# Volume per atom, elastic constant C44 and elastic constant C12 of crystals that contain selenium

The values of volume per atom, elastic constant C44 and elastic constant C12 shown here for 7 crystals that contain selenium were obtained from calculations with MACE-MPA-0+D3(BJ), run in MACE 0.3.16.

| crystal | structure | volume per atom (Å³) | C44 (GPa) | C12 (GPa) |
|---|---|---|---|---|
| ZnSe | P4/nmm | 22.7 | 16 | 16 |
| ScAlSe3 | P3m1 | 24.1 | 15 | 30 |
| SiSn3Se8 | P-3m1 | 24.6 | 8 | 34 |
| SnSe2 | CdI2 type | 25.8 | 8 | 31 |
| MgSe | wurtzite | 26.1 | 15 | 44 |
| GaIn3Se2S2 | P3m1 | 27.2 | 12 | 31 |
| ScSb3Te4Se2 | R3m | 29.0 | 19 | 20 |

There is a general tendency for a higher elastic constant C44 to go with a lower elastic constant C12. The comparison of MgSe with SnSe2 runs against the tendency: the elastic constant C44 of MgSe is higher (15 GPa against 8 GPa), whereas its elastic constant C12 is higher (44 GPa against 31 GPa).